Calculated defect formation energy and maximum shift of a host atom for nitrogen vacancies in crystals that contain nitrogen

This table holds calculated values of the defect formation energy and maximum shift of a host atom for 14 nitrogen vacancies in crystals that contain nitrogen. The calculations were done in VASP at the PBE level.

\begin{tabular}{lrrrr}
\hline
crystal & crystal structure & defect & defect formation energy (eV) & max. shift of a host atom (Å) \\
\hline
Al2GaN3 & P3m1 & N vacancy (next to 4 Al), +2\% biaxial strain in the (0001) plane, cell of 23 atoms & 5.31 & 0.067 \\
Mg4ZrSi2SnN8 & P1 & N vacancy (site 8 of 8), cell of 31 atoms & 4.90 & 0.077 \\
Al4GaInN6 & Cm & N vacancy (site 3 of 6), cell of 35 atoms & 4.85 & 0.073 \\
TaNbN2 & P-6m2 & N vacancy (next to 6 Ta), cell of 31 atoms & 4.62 & 0.019 \\
GaAlN2 & Pmc2\_1 & N vacancy (site 1 of 2), cell of 31 atoms & 4.58 & 0.109 \\
Al6C3N2 & R-3m & N vacancy, cell of 32 atoms & 4.20 & 0.220 \\
AlGaInN3 & P3m1 & N vacancy (next to 3 Al and 1 In), cell of 35 atoms & 3.97 & 0.332 \\
NbV2N3 & P-6m2 & N vacancy (next to 3 Nb and 3 V), cell of 23 atoms & 3.79 & 0.062 \\
Sc3AlN4 & Pm-3m & N vacancy (next to 6 Sc), cell of 31 atoms & 3.73 & 0.059 \\
NaCNO & R3m & N vacancy, cell of 31 atoms & 3.41 & 0.401 \\
Si2GeN4 & P2\_1/m & N vacancy (site 4 of 4), cell of 27 atoms & 3.23 & 0.134 \\
AlIn5N6 & P3m1 & N vacancy (site 1 of 6), cell of 35 atoms & 1.27 & 0.107 \\
WMo3N4 & P-3m1 & N vacancy (next to 6 Mo), cell of 31 atoms & 1.13 & 0.074 \\
ZrN & I4/mmm & N vacancy, −3\% biaxial strain in the (001) plane, cell of 31 atoms & -0.36 & 0.066 \\
\hline
\end{tabular}

For the defect formation energy, the two extremes are the N vacancy in Al2GaN3, at 5.31 eV, and the N vacancy in ZrN, at -0.36 eV. If we compare the maximum shift of a host atom with the defect formation energy, no consistent pattern appears for these crystals. Although the N vacancy in Al4GaInN6 and the N vacancy in WMo3N4 share nearly the same maximum shift of a host atom, 0.073 Å and 0.074 Å, they differ clearly in defect formation energy, which is 4.85 eV for the N vacancy in Al4GaInN6 and 1.13 eV for the N vacancy in WMo3N4.

The defect energies are for neutral defects, with atoms exchanged with the pure elements.